# Mean nearest-neighbour distance and surface energy of films that contain nickel

The mean nearest-neighbour distance and surface energy reported here for 9 films that contain nickel are calculated values. I obtained them with SevenNet-l3i5, as implemented in SevenNet, and list them in the table.

```
crystal          crystal structure    film  mean nearest-neighbour distance (Å)  surface energy (J/m²)
SrNi2Ge2(100)               I4/mmm   8.3 Å                               2.4797                   0.69
NiPdSiGe(010)               Pmn2_1  17.2 Å                               2.3864                   0.98
NiGe(001)                     Pnma  11.7 Å                               2.3636                   0.99
Al3NiCuPt(110)                P4mm   8.4 Å                               2.4940                   1.02
LaNiBN(100)                 P4/nmm   7.4 Å                               1.8584                   1.25
NiRuSiGe(010)               Pmn2_1  11.0 Å                               2.3670                   1.68
Ni3Cu(100)                  I4/mmm   3.5 Å                               2.3953                   1.78
FeNi4Pt2(11-20)               R-3m   6.6 Å                               2.4059                   1.94
Ni4Pd(001)                    C2/m  10.6 Å                               2.4708                   2.41
```

The surface energy ranges from 0.69 J/m² for SrNi2Ge2(100) to 2.41 J/m² for Ni4Pd(001). The mean nearest-neighbour distances and surface energies in the table do not vary together in any evident manner. Of the crystals in the table, 4 contain germanium. Their surface energy averages 1.08 J/m², against 1.68 J/m² for all others.